### Table of defect formation energy and maximum shift of a host atom: point defects in crystals that contain sodium

UPET 0.3.1 calculations with PET-OMat-S gave the defect formation energy and maximum shift of a host atom of the 10 point defects in crystals that contain sodium set out in the table.

```
crystal   crystal structure                                                     defect  defect formation energy (eV)  max. shift of a host atom (Å)
Na2BrF                 R-3m                          Na interstitial, cell of 53 atoms                          0.45                           1.69
NaSbSeS                 R3m                          Sb interstitial, cell of 29 atoms                          2.43                           1.47
KNaSb2O6                 R3                 Sb vacancy (site 1 of 2), cell of 29 atoms                         12.25                           0.80
Na3AlP2                Ibam                          Na interstitial, cell of 25 atoms                          0.65                           0.71
Na2BrCl              P4/mmm                          Li interstitial, cell of 33 atoms                          0.56                           0.51
Na2BrN                P-6m2  Na vacancy (next to 3 Br, 3 N and 3 Na), cell of 31 atoms                          0.20                           0.23
NaCdSb                 Pnma                               Na vacancy, cell of 23 atoms                          1.16                           0.09
Na5BrCl4               R-3m                 Cl vacancy (site 1 of 2), cell of 29 atoms                          4.41                           0.08
NaBi                 P4/mmm                               Bi vacancy, cell of 31 atoms                          0.60                           0.06
Na3In2Ag              Fd-3m                               Ag vacancy, cell of 23 atoms                          0.56                           0.04
```

The highest defect formation energy in the table belongs to the Sb vacancy in KNaSb2O6 (12.25 eV), and the lowest to the Na vacancy in Na2BrN (0.20 eV). As far as this table goes, knowing the maximum shift of a host atom of a crystal tells one little about its defect formation energy. The defects are neutral, and their energies are for atoms exchanged with the pure elements.